**The minimum direct gap and electron affinity of films with (110) faces**

The table below lists the minimum direct gap and electron affinity of 9 films with (110) faces, all calculated with rSCAN in GPAW. The crystal structures were relaxed beforehand with PBEsol, a different method from the one used for these values.

| crystal | crystal structure | film | minimum direct gap (eV) | electron affinity (eV) |
|---|---|---|---|---|
| AlP(110) | zinc blende | 5.8 Å | 0.76 | 5.257 |
| GaCuSe2(110) | I-42d | 5.9 Å | 1.08 | 4.781 |
| GeS2(110) | I-42d | 9.8 Å | 2.26 | 4.699 |
| GaP(110) | zinc blende | 13.5 Å | 1.99 | 4.423 |
| ZnSnAs2(110) | I-42d | 4.1 Å | 1.45 | 4.283 |
| Ge(110) | diamond | 10.0 Å, H-capped | 1.34 | 3.596 |
| SiGe(110) | zinc blende | 9.8 Å, H-capped | 1.31 | 3.395 |
| LiCl(110) | rock salt | 9.0 Å | 5.71 | 1.271 |
| LiH(110) | rock salt | 4.2 Å | 3.28 | 1.244 |

A larger electron affinity mostly comes with a smaller minimum direct gap. Compare GeS2(110) with SiGe(110). GeS2(110) has a larger electron affinity, 4.699 eV against 3.395 eV, and still its minimum direct gap, at 2.26 eV, is larger than that of SiGe(110), at 1.31 eV. No crystal in the table exceeds the minimum direct gap of LiCl(110), at 5.71 eV, and none falls below that of AlP(110), at 0.76 eV.